The table that follows gives calculated values of mean nearest-neighbour distance and formation energy for 12 crystals of two elements. All calculations were run in SIESTA 5.4.2 with LDA.

| crystal | structure | mean nearest-neighbour distance (Å) | formation energy (eV/atom) |
|---|---|---|---|
| Ge3Sn | R3m | 2.51 | 0.042 |
| TiAl5 | P-3m1 | 2.78 | -0.083 |
| NiCu | P4/mmm | 2.43 | 0.057 |
| TiAl2 | Cmmm | 2.69 | -0.458 |
| ZrN | NiAs type | 2.27 | -2.366 |
| Cu3S4 | Fd-3m | 2.24 | -0.159 |
| AuSn4 | Ccce | 2.85 | -0.088 |
| ZnCo | CsCl type | 2.42 | -0.063 |
| SiO2 | P6_3/mmc | 1.60 | -2.954 |
| PdS | NiAs type | 2.49 | -0.383 |
| HfSi2 | Fddd | 2.60 | -0.621 |
| CsBi2 | cubic Laves | 3.59 | -0.436 |

No clear relation between formation energy and mean nearest-neighbour distance emerges from this table. No crystal in the table exceeds NiCu in formation energy (0.057 eV/atom), and none falls below SiO2 (-2.954 eV/atom).